This table lists the lattice parameter a and density of 7 crystals with the rutile structure, calculated with PBE+D3(BJ) in Quantum ESPRESSO 7.5. The mean atomic mass isn't a calculated result. It follows directly from the formula.

<table>
<tr><th>crystal</th><th>mean atomic mass (u)</th><th>a (Å)</th><th>density (g/cm³)</th></tr>
<tr><td>SnSe2</td><td>92.22</td><td>6.4153</td><td>5.553</td></tr>
<tr><td>SnO2</td><td>50.24</td><td>4.7950</td><td>6.738</td></tr>
<tr><td>PbO2</td><td>79.73</td><td>5.0249</td><td>9.165</td></tr>
<tr><td>SiO2</td><td>20.03</td><td>4.2047</td><td>4.208</td></tr>
<tr><td>SnS2</td><td>60.94</td><td>6.0629</td><td>4.343</td></tr>
<tr><td>GeO2</td><td>34.88</td><td>4.4552</td><td>6.037</td></tr>
<tr><td>AuO2</td><td>76.32</td><td>4.6090</td><td>10.496</td></tr>
</table>

- Among these, SnSe2 has the largest lattice parameter a (6.4153 Å) and SiO2 has the smallest lattice parameter a (4.2047 Å).
- On the whole, a higher mean atomic mass goes along with a larger lattice parameter a in this table.
- PbO2 doesn't follow this tendency: its mean atomic mass is higher than that of SnS2 (79.73 u against 60.94 u), yet its lattice parameter a is smaller (5.0249 Å against 6.0629 Å).
- The mean lattice parameter a is 5.7577 Å across the 3 crystals that contain tin, compared with 4.5734 Å across the others.
- The series SiO2 4.2047 Å, GeO2 4.4552 Å, SnO2 4.7950 Å, PbO2 5.0249 Å swaps one element for the next one down its group, and each time the lattice parameter a goes up.